### The elastic constant C44, transverse speed of sound and lattice parameter a of crystals of space group P-4m2 that contain phosphorus

This table holds calculated values, not measured ones: the elastic constant C44, transverse speed of sound and lattice parameter a of 8 crystals of space group P-4m2 that contain phosphorus, obtained with SevenNet-l3i5 in SevenNet 0.13.0.

```
crystal     C44 (GPa)  transverse speed of sound (km/s)   a (Å)
In3AuP2Te2       12.7                             1.592  4.3671
In4Sb3P          18.6                             1.734  4.5480
LiIn3P2Te2       18.7                             1.986  4.3303
In2AsP           31.7                             2.314  4.2909
CdSnP2           33.0                             2.327  4.1705
Ga2SbP           36.1                             2.493  4.1304
Al3GaSb2P2       35.1                             2.729  4.1002
TiAlP2           31.9                             3.078  3.9097
```

The highest elastic constant C44 in the table belongs to Ga2SbP, at 36.1 GPa, and the lowest to In3AuP2Te2, at 12.7 GPa. On the whole, the transverse speed of sound is higher where the elastic constant C44 is higher, though not in every case. Ga2SbP and TiAlP2 go against this: with 36.1 GPa against 31.9 GPa, Ga2SbP has the higher elastic constant C44, while its transverse speed of sound (2.493 km/s) is lower than that of TiAlP2 (3.078 km/s). The mean elastic constant C44 is 20.4 GPa for the 4 crystals that contain indium and 34.0 GPa for all other crystals here.